Calculations with AM05 in SIESTA gave the density of states near the Fermi level and work function shown here. The set covers 14 films that contain cobalt. Structures come from an earlier relaxation with PBE.

| crystal | crystal structure | film | DOS within 0.2 eV of the Fermi level (states/eV per atom) | work function (eV) |
|---|---|---|---|---|
| CoNiSiGe(010) | Pmn2_1 | 16.0 Å | 0.7 | 4.48 |
| Fe2CoNi2(001) | – | 13 Å, Co at the surface | 1.0 | 3.93 |
| Fe4Co(001) | I4/mmm | 14.3 Å | 1.0 | 3.46 |
| Al4CoAg(11-20) | R-3m | 8.3 Å | 0.5 | 4.17 |
| CoNiCuMo(100) | I-4m2 | 5.4 Å | 1.3 | 4.26 |
| Co3W(0001) | P6_3/mmc | 4.1 Å | 1.2 | 4.74 |
| Co2SeC(100) | Pmn2_1 | 7.0 Å | 0.6 | 5.13 |
| HfCo2WSi2(010) | Pmc2_1 | 14.1 Å | 0.7 | 3.45 |
| CoRh(11-20) | R-3m | 4.0 Å | 1.8 | 3.93 |
| Fe2CoNi(110) | P4/mmm | 8.2 Å | 0.8 | 4.45 |
| Al6Co2Cu4Pt3(001) | – | 13 Å, Co at the surface | 0.7 | 3.93 |
| Fe3Co2Sb10(001) | – | 8 Å, Co at the surface | 1.0 | 4.22 |
| CoPd3(111) | Cu3Au type | 6.7 Å | 1.6 | 4.96 |
| FeCoPd(100) | I4mm | 5.6 Å | 0.9 | 4.29 |

The work function is largest for Co2SeC(100) and smallest for HfCo2WSi2(010). The two values are 5.13 eV and 3.45 eV. Sorting by work function does not sort the density of states near the Fermi level in any clear way.